**Densities of states near the Fermi level of crystals that contain aluminium**

The table below lists densities of states near the Fermi level for 10 crystals that contain aluminium. These are calculated values, obtained with revPBE using Elk 10.4.9. For the structures themselves, a relaxation with PBE was done first, and these calculations start from it. Unlike the other columns, the mean atomic mass does not depend on the calculations. It is given by the formula.

```
crystal    structure  mean atomic mass (u)  DOS within 0.2 eV of the Fermi level (states/eV per atom)
ScAl3     Cu3Au type                    31                                                       0.33
LiAl2Rh      Heusler                    41                                                       0.37
CaAl2    cubic Laves                    31                                                       0.46
TiAl2Ag       P4/mmm                    52                                                       0.50
YAl2     cubic Laves                    48                                                       0.59
ScAl2    cubic Laves                    33                                                       0.60
LaAl2    cubic Laves                    64                                                       0.64
AlNi2W       Heusler                    82                                                       0.67
AlNi2Mo      Heusler                    60                                                       0.87
TiAlNi2      Heusler                    48                                                       0.88
```

Looking at the density of states near the Fermi level, the range runs from 0.33 states/eV per atom for ScAl3 up to 0.88 states/eV per atom for TiAlNi2. On the whole, the density of states near the Fermi level rises along with the mean atomic mass: where the mean atomic mass is higher, the density of states near the Fermi level is usually higher too. LaAl2 goes against this. Its mean atomic mass is higher than that of TiAlNi2 (64 u against 48 u), yet its density of states near the Fermi level is lower (0.64 states/eV per atom against 0.88 states/eV per atom). Averaged over the 3 entries that contain nickel, the density of states near the Fermi level is 0.81 states/eV per atom, compared with 0.50 states/eV per atom for the remaining ones.